**Density of states near the Fermi level, electron mean free path at 300 K and density computed for crystals of space group F-43m**

The table lists 15 crystals of space group F-43m with their density of states near the Fermi level, electron mean free path at 300 K and density. Every value comes from my PBEsol calculations in the unnamed code.

```
crystal,DOS within 0.2 eV of the Fermi level (states/eV per atom),electron mean free path at 300 K (nm),density (g/cm³)
TiAlCuRh,0.8,2,7.34
Cu4AgSn,0.4,10,9.56
GaAgPtRu,0.9,5,13.41
TiAlCuIr,0.8,2,9.98
Cu4AuSn,0.4,8,11.33
TiTaRuW,0.5,14,13.96
ZrTiIrMo,0.8,5,11.02
TaVRuW,0.6,14,14.50
ZrZnNi4,0.6,5,8.71
ZrInNi4,0.9,4,9.19
TiNbRuMo,0.8,6,9.21
TiCu4Ru,1.1,3,9.07
TaWMo2,0.4,18,14.53
AlCuWMo,0.6,6,10.68
Cu4PdSn,0.5,5,9.87
```

I see a general trend: a longer electron mean free path at 300 K usually comes with a lower density of states near the Fermi level. One case that goes against this is GaAgPtRu and TiAlCuRh: GaAgPtRu has the longer electron mean free path at 300 K of the two (5 nm against 2 nm), yet its density of states near the Fermi level of 0.9 states/eV per atom is higher than the 0.8 states/eV per atom of TiAlCuRh. I averaged the electron mean free path at 300 K separately: 15 nm for the 3 crystals that contain tantalum, and 5 nm for the rest.